The work function and mean nearest-neighbour distance given below were computed for 6 films that contain tantalum at the PBE level, with GPAW 26.7.0 used for all runs.

| crystal | crystal structure | film | work function (eV) | mean nearest-neighbour distance (Å) |
|---|---|---|---|---|
| TaNbAsP(010) | Imm2 | 5.1 Å | 4.434 | 2.520 |
| TaNbAl6(010) | C2/m | 3.9 Å | 4.184 | 2.657 |
| TaAl3(100) | I4/mmm | 3.9 Å | 4.266 | 2.684 |
| TaNbN(100) | P4/nmm | 6.3 Å | 3.615 | 2.116 |
| Ta3Ga2Si3Ge(001) | – | 13 Å, Ga at the surface | 4.075 | 2.618 |
| Ta2C(10-10) | CdI2 type | 5.4 Å | 3.702 | 2.127 |

Where a crystal has a larger work function than another, its mean nearest-neighbour distance is in most cases larger as well. A counterexample is given by TaNbAsP(010) and TaNbAl6(010). Although TaNbAsP(010) has the larger work function (4.434 eV against 4.184 eV), a smaller mean nearest-neighbour distance is obtained for it (2.520 Å against 2.657 Å). Of all entries, TaAl3(100) has the largest mean nearest-neighbour distance, at 2.684 Å, while TaNbN(100) has the smallest mean nearest-neighbour distance, at 2.116 Å.